Crystals that contain zinc, calculated band gaps

The table lists band gaps for 8 crystals that contain zinc, calculated with WC in FLEUR. Structures were relaxed beforehand with HSE06. The formula alone gives the mean atomic mass. It is not a calculated result.

| crystal | structure | mean atomic mass (u) | band gap (eV) |
|---|---|---|---|
| ZnTe | P6_422 | 96 | 0.28 |
| ZnTe | wurtzite | 96 | 1.06 |
| ZnAl2Te4 | P-42m | 90 | 1.53 |
| ZnSnAs2 | I-42d | 83 | 0.00 |
| ZnCuAgSiSe4 | I-4 | 73 | 0.23 |
| Zn2SeO | P-4m2 | 56 | 0.25 |
| ZnO | wurtzite | 41 | 0.70 |
| TiZn2GeO6 | R3 | 35 | 2.65 |

No clear link between mean atomic mass and band gap appears in these data. Of all entries, TiZn2GeO6 has the largest band gap and ZnSnAs2 the smallest band gap, at 2.65 eV and 0.00 eV. The band gaps here, from WC, are likely smaller than measured values.